For 7 crystals of space group Pm-3m, the table gives Young's modulus and effective electron mass. The values come from PBE calculations that I run in Quantum ESPRESSO 7.5. The column with the mean atomic mass needs no calculation beyond the formula.

```
crystal,Young's modulus (GPa),mean atomic mass (u),electron mass (mₑ)
Na3LiH4,50.8,9.99,0.6
Li4HCl3,53.6,16.89,0.5
CsLi3F4,41.2,28.72,0.6
CsNa3F4,40.7,34.73,0.5
CsK3F4,34.9,40.77,0.5
Ca3PI3,49.1,75.99,0.4
Rb4Br3Cl,16.8,77.13,0.4
```

As a rule, though not a strict one, a crystal with a higher mean atomic mass has a lower Young's modulus. Compare Ca3PI3 with CsNa3F4. The mean atomic mass is 75.99 u for Ca3PI3 and 34.73 u for CsNa3F4. The Young's modulus is 49.1 GPa and 40.7 GPa. So Ca3PI3 has the higher mean atomic mass and yet the higher Young's modulus. With one element going down a group (CsLi3F4 41.2 GPa, CsNa3F4 40.7 GPa, CsK3F4 34.9 GPa), the Young's modulus falls step by step.